### The change in volume per atom, maximum gap near the Fermi level and distance to the site's neighbours of point defects in crystals that contain zirconium

Using VASP 6.6.1 at the PBEsol level, we have calculated the change in volume per atom, maximum gap near the Fermi level and distance to the site's neighbours of 11 point defects in crystals that contain zirconium, and the table below sets them side by side.

```
crystal     crystal structure                                          defect  change in volume (%)  max. gap near the Fermi level (eV)  mean distance to neighbours (Å)
ZrSe2                  Pca2_1                       S-doped, cell of 24 atoms                 -1.05                               0.463                             2.68
Zr2HfTiO8                  P2                                        12.5% As                  7.29                               1.025                             2.57
ZrTi2Pb3O9               Pmm2                      Sb-doped, cell of 30 atoms                 -1.28                               2.223                             2.55
ZrO2                   rutile  6.25% F, +1% biaxial strain in the (001) plane                  0.37                               3.702                             2.27
ZrHfO4                     Pc                       Y-doped, cell of 24 atoms                  2.36                               3.935                             2.26
BaSrZrTiO6              F-43m                                         16.7% N                  2.02                               1.158                             2.09
BaZrB2O6                  R-3                      Nb-doped, cell of 40 atoms                 -0.82                               3.432                             2.03
Sr2ZrTiO6                I4/m                      Nb-doped, cell of 40 atoms                 -0.72                               2.579                             2.00
ZrSiC2                 P6_3mc                                           25% N                 -0.96                               0.379                             1.97
Zr3HfO8                  Pmm2                      Ti-doped, cell of 24 atoms                 -0.59                               3.357                             1.88
ZrHf3O8                 I-42m                                        8.33% Si                 -0.88                               4.097                             1.69
```

The maximum gap near the Fermi level does not appear to follow the change in volume per atom in any clear way across this table. Splitting the table into the 4 crystals that contain hafnium and those that do not, we find mean values of the change in volume per atom of 2.04 % and -0.35 % respectively. Of the crystals in the table, Zr2HfTiO8 with 12.5% As has the largest change in volume per atom, 7.29 %, and Sb-doped ZrTi2Pb3O9 the smallest, -1.28 %.